**Crystals of four elements: density, minimum direct gap and volume per atom**

We calculated the density, minimum direct gap and volume per atom of 14 crystals of four elements with SCAN, using VASP, and collected the results in the table below. The mean atomic mass needs no calculation of this kind, since the formula fixes it.

```json
[
  {"crystal": "Ca2TiSnO6", "structure": "P4/mmm", "density (g/cm³)": 4.654, "mean atomic mass (u)": 34.3, "minimum direct gap (eV)": 2.9, "volume per atom (Å³)": 12.229},
  {"crystal": "Ba2ZrPbO6", "structure": "P4/mmm", "density (g/cm³)": 7.292, "mean atomic mass (u)": 66.9, "minimum direct gap (eV)": 1.2, "volume per atom (Å³)": 15.235},
  {"crystal": "CaPtB2O6", "structure": "R-3", "density (g/cm³)": 5.521, "mean atomic mass (u)": 35.3, "minimum direct gap (eV)": 3.0, "volume per atom (Å³)": 10.611},
  {"crystal": "ScAl2GaN4", "structure": "P4/mmm", "density (g/cm³)": 4.940, "mean atomic mass (u)": 28.1, "minimum direct gap (eV)": 1.2, "volume per atom (Å³)": 9.440},
  {"crystal": "Mg2TaSb3O12", "structure": "Cmm2", "density (g/cm³)": 6.475, "mean atomic mass (u)": 43.7, "minimum direct gap (eV)": 2.6, "volume per atom (Å³)": 11.210},
  {"crystal": "Na2BiSbO6", "structure": "R3", "density (g/cm³)": 5.818, "mean atomic mass (u)": 47.3, "minimum direct gap (eV)": 2.2, "volume per atom (Å³)": 13.491},
  {"crystal": "Ba2CaMoO6", "structure": "Fm-3m", "density (g/cm³)": 5.668, "mean atomic mass (u)": 50.7, "minimum direct gap (eV)": 2.5, "volume per atom (Å³)": 14.843},
  {"crystal": "MgHgTeSe", "structure": "Pmm2", "density (g/cm³)": 5.858, "mean atomic mass (u)": 107.9, "minimum direct gap (eV)": 0.7, "volume per atom (Å³)": 30.575},
  {"crystal": "Mg2Cd2Te3Se", "structure": "R3m", "density (g/cm³)": 4.705, "mean atomic mass (u)": 91.9, "minimum direct gap (eV)": 1.1, "volume per atom (Å³)": 32.436},
  {"crystal": "Ba2ScNbO6", "structure": "P4/mmm", "density (g/cm³)": 5.970, "mean atomic mass (u)": 50.9, "minimum direct gap (eV)": 0.9, "volume per atom (Å³)": 14.145},
  {"crystal": "ZnAlSbS", "structure": "R3m", "density (g/cm³)": 4.176, "mean atomic mass (u)": 61.5, "minimum direct gap (eV)": 0.2, "volume per atom (Å³)": 24.473},
  {"crystal": "In4BAsP4", "structure": "Imm2", "density (g/cm³)": 4.864, "mean atomic mass (u)": 66.9, "minimum direct gap (eV)": 0.3, "volume per atom (Å³)": 22.836},
  {"crystal": "ZnBeSn2As4", "structure": "I-42m", "density (g/cm³)": 5.371, "mean atomic mass (u)": 76.4, "minimum direct gap (eV)": 0.4, "volume per atom (Å³)": 23.634},
  {"crystal": "HfSnPb2O6", "structure": "Fm-3m", "density (g/cm³)": 9.876, "mean atomic mass (u)": 80.8, "minimum direct gap (eV)": 3.0, "volume per atom (Å³)": 13.578}
]
```

Broadly speaking, the crystals whose minimum direct gap is larger are the ones whose volume per atom is smaller. The trend does not hold for HfSnPb2O6 and ScAl2GaN4. The minimum direct gap is 3.0 eV for HfSnPb2O6 and 1.2 eV for ScAl2GaN4, while the volume per atom is 13.578 Å³ for HfSnPb2O6, which is larger than the 9.440 Å³ of ScAl2GaN4. Among the 8 crystals that contain oxygen, the mean minimum direct gap comes to 2.3 eV. The other crystals reach a mean of 0.7 eV.

Whether all of these crystals can be made is not something these calculations show, and a few exist only on paper.